Using WC in GPAW, we calculate the density of states near the Fermi level and degree of spin polarisation near the Fermi level for each of 7 crystals of space group I4/mmm. The table shows the values. We relax the crystal structures with PBEsol before these calculations.

```json
[
  {"crystal": "Fe2CoPt", "DOS within 0.2 eV of the Fermi level (states/eV per atom)": 1.1, "degree of spin polarisation (%)": 26.86},
  {"crystal": "Fe2Si", "DOS within 0.2 eV of the Fermi level (states/eV per atom)": 0.8, "degree of spin polarisation (%)": 31.95},
  {"crystal": "BaMn2Sb2", "DOS within 0.2 eV of the Fermi level (states/eV per atom)": 0.9, "degree of spin polarisation (%)": 39.06},
  {"crystal": "BaMn2Bi2", "DOS within 0.2 eV of the Fermi level (states/eV per atom)": 0.9, "degree of spin polarisation (%)": 45.81},
  {"crystal": "Co8Pt", "DOS within 0.2 eV of the Fermi level (states/eV per atom)": 1.1, "degree of spin polarisation (%)": 62.62},
  {"crystal": "Fe2CoNi", "DOS within 0.2 eV of the Fermi level (states/eV per atom)": 1.3, "degree of spin polarisation (%)": 9.15},
  {"crystal": "Ce2AuO4", "DOS within 0.2 eV of the Fermi level (states/eV per atom)": 1.7, "degree of spin polarisation (%)": 88.61}
]
```

For these crystals, the density of states near the Fermi level tells us little about the degree of spin polarisation near the Fermi level: the two show no clear relation. For the remaining crystals the mean degree of spin polarisation near the Fermi level is 59.02 %, while for the 3 that contain iron it is 22.65 %. Of all entries, Ce2AuO4 shows the highest degree of spin polarisation near the Fermi level (88.61 %) and Fe2CoNi the lowest degree of spin polarisation near the Fermi level (9.15 %).